Table of work function and surface energy, films that contain tungsten

The table holds calculated work function and surface energy of 11 films that contain tungsten. Method: PBEsol. Program: CP2K.

```
crystal         crystal structure    film  work function (eV)  surface energy (J/m²)
W2MoSi5Ge(010)                 Cm   6.8 Å                4.53                    2.4
HfWC(11-20)                  P3m1   7.7 Å                3.54                    3.3
TaW3(110)                   Fm-3m   4.5 Å                4.65                    3.4
WMoSi2Ge2(110)               C2/m   6.0 Å                4.96                    2.1
Ti2WGe6(001)                 C222  13.4 Å                3.91                    1.6
WMo2Si6(001)                 C222  13.2 Å                4.55                    2.2
W2MoSi6(001)                 C222   6.6 Å                4.53                    2.4
CoWP(001)                    Pnma  13.4 Å                4.43                    2.9
Al12W(001)                   Im-3   7.5 Å                4.32                    1.3
WSiGe(0001)                P3_212  11.1 Å                4.49                    1.7
NbW2(10-10)                 P-3m1  11.7 Å                4.29                    3.7
```

Sorting by surface energy gives no clear order in the work function. NbW2(10-10) has the highest surface energy in the table, 3.7 J/m². The lowest surface energy belongs to Al12W(001), with 1.3 J/m². The crystals that contain germanium number 4. Their surface energy is 1.9 J/m² on average, against 2.7 J/m² for the others.